# Calculated values of effective hole mass, shear modulus and bulk modulus for crystals of three elements

For 10 crystals of three elements, the table gives the effective hole mass, shear modulus and bulk modulus. The values come from calculations with r2SCAN+D4, carried out in the unnamed plane-wave code.

```
crystal	structure	hole mass (mₑ)	shear modulus (GPa)	bulk modulus (GPa)
Na3LiH4	Pm-3m	1.066	25	26.2
Ga2TeSe	P-6m2	0.235	17	27.3
Al2SeS	P-6m2	0.626	19	31.1
CaMg2Bi2	P-3m1	0.152	27	39.9
CaMg2As2	P-3m1	0.286	42	56.1
In3AsP2	I-4m2	0.127	32	66.5
Al4AsP3	Amm2	0.330	50	88.5
AlGaS3	R3c	0.625	48	104.8
CaMg2N2	P-3m1	0.588	84	112.5
CsS2O6	R-3m	0.817	94	150.6
```

- Among these crystals, Na3LiH4 reaches the largest effective hole mass. The crystal with the smallest effective hole mass is In3AsP2.
- Sorting the crystals by effective hole mass leaves their shear moduli without a recognizable pattern.
- A mean effective hole mass of 0.248 mₑ holds for the 3 crystals that contain arsenic. The rest have a mean of 0.587 mₑ.